Below are 12 crystals of space group Ccce with their formation energy and lattice parameter c, all calculated with MACE-MPA-0 using MACE.

| crystal | formation energy (eV/atom) | c (Å) |
|---|---|---|
| Al4Pt | -0.387 | 5.65 |
| PtSn4 | -0.294 | 6.43 |
| PdSn4 | -0.243 | 6.42 |
| In4Au | -0.123 | 6.52 |
| NiSn4 | -0.106 | 6.26 |
| In4Ni | -0.041 | 6.23 |
| AuPb4 | -0.029 | 6.89 |
| In4Ag | -0.001 | 6.50 |
| In4Cu | 0.012 | 6.30 |
| AuSb4 | 0.084 | 6.61 |
| Ag4Sn | 0.101 | 5.00 |
| AuGe4 | 0.145 | 5.81 |

The largest lattice parameter c belongs to AuPb4, at 6.89 Å, and the smallest lattice parameter c to Ag4Sn, at 5.00 Å. Sorting by lattice parameter c does not sort the crystals by formation energy in any clear way.